The table below lists the density and lattice parameter a of 9 crystals with the fluorite structure, as calculated with r2SCAN in VASP 6.6.1. The mean atomic mass is given for reference. It is determined by the formula rather than by the calculations.

```
crystal  density (g/cm³)  a (Å)  mean atomic mass (u)
TiO2                 4.8   4.80                  26.6
CoSi2                5.1   5.31                  38.4
PbO2                10.5   5.33                  79.7
CaF2                 3.2   5.45                  26.0
AlCu2                5.7   5.64                  51.4
SiGe2                5.0   6.15                  57.8
GaCd2                7.2   6.47                  98.2
TeS2                 4.6   6.52                  63.9
AuSb2                9.2   6.84                 146.8
```

A general tendency may be observed here: the larger the lattice parameter a, the higher, as a rule, the mean atomic mass. One exception is CaF2. Its lattice parameter a of 5.45 Å exceeds the 5.31 Å of CoSi2, while its mean atomic mass, at 26.0 u, is lower than that of CoSi2, at 38.4 u.